### Computed volume per atom and formation energy of crystals of space group P3m1 that contain tin

For 12 crystals of space group P3m1 that contain tin, the volume per atom and formation energy were computed at the SevenNet-l3i5 level with SevenNet. The values are given in the table.

| crystal | volume per atom (Å³) | formation energy (eV/atom) |
|---|---|---|
| MgSnP2 | 25.807 | −0.2799 |
| K2Sn2CS | 25.708 | 0.0286 |
| NiAuSn2 | 20.303 | −0.2251 |
| VSiSnC | 16.778 | 0.7268 |
| HfTaSnC | 19.539 | 0.4759 |
| SiGe3Sn4 | 28.783 | 0.0469 |
| TiSi2SnC2 | 15.327 | 0.3479 |
| In2AuSn | 26.010 | −0.0474 |
| SiSn3 | 31.884 | 0.1176 |
| SiGeSn2 | 28.286 | 0.1345 |
| MgSnAs2 | 28.463 | −0.2784 |
| MgSnN2 | 14.504 | −0.2844 |

We found no systematic connection between the volume per atom and the formation energy here. The extremes of the volume per atom were 31.884 Å³ for SiSn3 and 14.504 Å³ for MgSnN2.